## Results for point defects in crystals that contain palladium: change in volume per atom, density of states near the Fermi level and distance to the site's neighbours

We calculated the change in volume per atom, density of states near the Fermi level and distance to the site's neighbours of 12 point defects in crystals that contain palladium with r2SCAN, using VASP. The results are collected in the table.

\begin{tabular}{lrrrrr}
\hline
crystal & crystal structure & defect & change in volume (\%) & DOS within 0.4 eV of the Fermi level (states/eV per atom) & mean distance to neighbours (Å) \\
\hline
LaAl3Pd2 & P6/mmm & 16.7\% In & 3.2 & 0.44 & 2.795 \\
In2Pd2Bi & P3m1 & 25\% Pb & 2.7 & 0.42 & 2.881 \\
Zr2TiPdSi4 & Pm & 25\% Ge & 1.9 & 0.41 & 2.864 \\
PdSe2 & Pa-3 & I-doped, cell of 24 atoms & 1.8 & 0.56 & 2.821 \\
Pd & fcc & In-doped, cell of 27 atoms & 1.0 & 1.51 & 2.782 \\
HgPd & P4/mmm & 5\% Au & 0.7 & 0.29 & 2.954 \\
PdIrSi2 & Pmn2\_1 & 25\% Zn & 0.3 & 0.27 & 2.654 \\
PdSbS & P2\_13 & Pb-doped, cell of 24 atoms & 0.3 & 0.38 & 2.718 \\
CaPd2Ge2 & I4/mmm & As-doped, cell of 25 atoms & 0.0 & 0.49 & 2.542 \\
LiPd2Ge & Heusler & 12.5\% Al & -0.3 & 0.43 & 2.601 \\
PdPb2 & I4/mcm & Sn-doped, cell of 24 atoms & -0.5 & 0.45 & 3.393 \\
Ni2Pd4Ge3 & Amm2 & 25\% Li & -2.9 & 0.23 & 2.550 \\
\hline
\end{tabular}

We found no clear connection between the density of states near the Fermi level and the change in volume per atom of these crystals.